## Density and density of states near the Fermi level for a set of crystals of two elements

This table holds calculated density and density of states near the Fermi level for 20 crystals of two elements. The calculations were done in VASP at the r2SCAN+rVV10 level. Unlike the other columns, the mean atomic mass is taken from the formula, not from the calculations.

```
crystal,structure,mean atomic mass (u),density (g/cm³),DOS within 0.2 eV of the Fermi level (states/eV per atom)
HfAu2,I4/mmm,190.8,17.506,0.48
Pt2Si,P-62m,139.4,15.964,0.19
PtRu2,CdI2 type,132.4,15.588,1.00
NbAu2,I4/mmm,162.3,15.572,0.63
PtRu3,Cu3Au type,124.6,14.946,0.97
NbPt,CsCl type,144.0,14.237,1.44
TaN,wurtzite,97.5,12.507,0.18
AgBi2,R-3m,175.3,10.943,0.45
Ag2Te,Cmce,114.4,8.105,0.08
Cd2C,antifluorite,78.9,7.979,0.09
Al3Ir,Pmm2,68.3,7.957,0.21
NiTe2,CdI2 type,104.6,7.665,0.51
Cu2O,antifluorite,47.7,7.255,1.33
MoSi,P2_13,62.0,7.208,0.62
ZnGa3,Cu3Au type,68.6,6.893,0.28
NbSi,Cmmm,60.5,6.359,0.48
NiSe2,P6_3/mmc,72.2,6.298,0.55
Se2C,P6_3/mmc,56.7,5.692,0.59
PrB6,Pm-3m,29.4,4.892,1.64
TiAl,P-3m1,37.4,3.754,0.69
```

If one sorts the crystals by mean atomic mass, the density mostly increases along with it: a higher mean atomic mass tends to come with a higher density. The tendency does not hold for AgBi2 and PtRu2. With 175.3 u against 132.4 u, AgBi2 has the higher mean atomic mass, but with 10.943 g/cm³ against 15.588 g/cm³, its density is lower. AgBi2 is less dense than PtRu2 even though its atoms are heavier. The reason is that they take up more room, with a volume per atom of 26.60 Å³ against 14.10 Å³, and density is the mean atomic mass divided by the volume per atom. Of the crystals in the table, HfAu2 has the highest density (17.506 g/cm³) and TiAl the lowest (3.754 g/cm³).